Calculated outward shift of the neighbours and maximum shift of a host atom of point defects in crystals that contain gallium

The table below lists the calculated outward shift of the neighbours and maximum shift of a host atom of 16 point defects in crystals that contain gallium. All values were obtained with PET-OMat-S in UPET.

```
crystal     crystal structure                                                                defect  mean outward shift of neighbours (Å)  max. shift of a host atom (Å)
TiGa3                  I4/mmm                            Ga vacancy (site 2 of 2), cell of 35 atoms                                -0.041                          0.085
GaInN2                  P-4m2  N vacancy, −0.5% biaxial strain in the (001) plane, cell of 31 atoms                                -0.004                          0.200
Al4GaN5                  R-3m                     Ga-on-Al antisite (site 2 of 2), cell of 40 atoms                                 0.038                          0.038
Ga2InP3                 I-4m2                                    P-on-Ga antisite, cell of 30 atoms                                -0.038                          0.083
GaIn3N4                    Pm                     In-on-Ga antisite (site 2 of 2), cell of 32 atoms                                 0.152                          0.155
Al2Ga3InP6              P-4m2                                    P-on-Al antisite, cell of 24 atoms                                 0.013                          0.030
AlGa2As2P               I-4m2   Ga vacancy, +2% biaxial strain in the (001) plane, cell of 29 atoms                                -0.081                          0.150
GaPb3                P6_3/mmc                                   Pb-on-Ga antisite, cell of 24 atoms                                 0.051                          0.057
Ga4Sb3As                 P3m1                            Ga vacancy (site 3 of 4), cell of 31 atoms                                -0.266                          0.310
AlGa2InO6                  R3                                   Ga-on-In antisite, cell of 40 atoms                                -0.108                          0.152
AlGa5N6                    Cm                     Al-on-Ga antisite (site 1 of 5), cell of 36 atoms                                -0.056                          0.059
Al2GaInS6                  R3                     In-on-Al antisite (site 1 of 2), cell of 30 atoms                                 0.142                          0.188
SrLi3GaTe4              P-43m                                          Te vacancy, cell of 35 atoms                                 0.458                          1.242
AlGa2InAs4              P-4m2                                          In vacancy, cell of 63 atoms                                -0.383                          0.410
Al2GaInN4                 I-4                                          Ga vacancy, cell of 39 atoms                                 0.268                          0.274
AlGa3P4                  Pmm2                     Al-on-P antisite (next to 4 Ga), cell of 32 atoms                                 0.113                          0.116
```

The values of the maximum shift of a host atom span from 0.030 Å, found for the P-on-Al antisite in Al2Ga3InP6, to 1.242 Å, found for the Te vacancy in SrLi3GaTe4. Within this table, the maximum shift of a host atom and the outward shift of the neighbours show no clear relation to each other.